We calculated effective electron mass and lattice parameter b for 7 crystals of space group P222 with PBEsol. VASP was used for all runs. The results are listed below. The calculations say nothing about whether each crystal can be made. Some of them exist only on paper.

```
crystal,electron mass (mₑ),b (Å)
GaInCdS4,0.192,5.56
Mg5Cd3S8,0.217,5.73
GaInCdSe4,0.117,5.78
Mg5Cd3Se8,0.148,6.00
RbYCdN2,0.291,6.12
CsRbY2Cd2N4,0.278,6.14
GaInCdTe4,0.104,6.19
```

The lattice parameter b does not follow the effective electron mass in any clear way in these data.